For 14 crystals of space group Cmmm I ran PBEsol calculations in VASP to get the density, density of states near the Fermi level and mean nearest-neighbour distance. The values are in the table.

| crystal | density (g/cm³) | DOS within 0.2 eV of the Fermi level (states/eV per atom) | mean nearest-neighbour distance (Å) |
|---|---|---|---|
| CoRh3 | 11.6 | 1.74 | 2.532 |
| AuRh3 | 14.6 | 1.65 | 2.722 |
| Ta2NbW3 | 16.9 | 0.70 | 2.766 |
| MoSi | 7.3 | 0.70 | 2.519 |
| Mn4AlInB4 | 7.0 | 0.69 | 2.022 |
| AgMo | 10.7 | 0.67 | 2.631 |
| HfVS4 | 5.0 | 0.60 | 2.371 |
| FePb3S4 | 7.4 | 0.57 | 2.695 |
| VWO4 | 8.0 | 0.55 | 1.939 |
| CaZrPd2Pb | 8.9 | 0.51 | 2.800 |
| Zr2TiNbN4 | 7.2 | 0.41 | 2.194 |
| MnAu5 | 17.4 | 0.38 | 2.822 |
| NbAl2Ru3 | 8.9 | 0.36 | 2.609 |
| V2O5 | 3.8 | 0.18 | 1.805 |

The density of MnAu5, 17.4 g/cm³, is the highest density here, while that of V2O5, 3.8 g/cm³, is the lowest density. As a rough rule, a higher density comes with a larger mean nearest-neighbour distance in these crystals. CoRh3 and FePb3S4 do not fit the trend: density 11.6 g/cm³ against 7.4 g/cm³, yet mean nearest-neighbour distance 2.532 Å against 2.695 Å, so the mean nearest-neighbour distance of CoRh3 is smaller. The 3 crystals that contain vanadium have a mean density of 5.6 g/cm³, the others one of 10.7 g/cm³.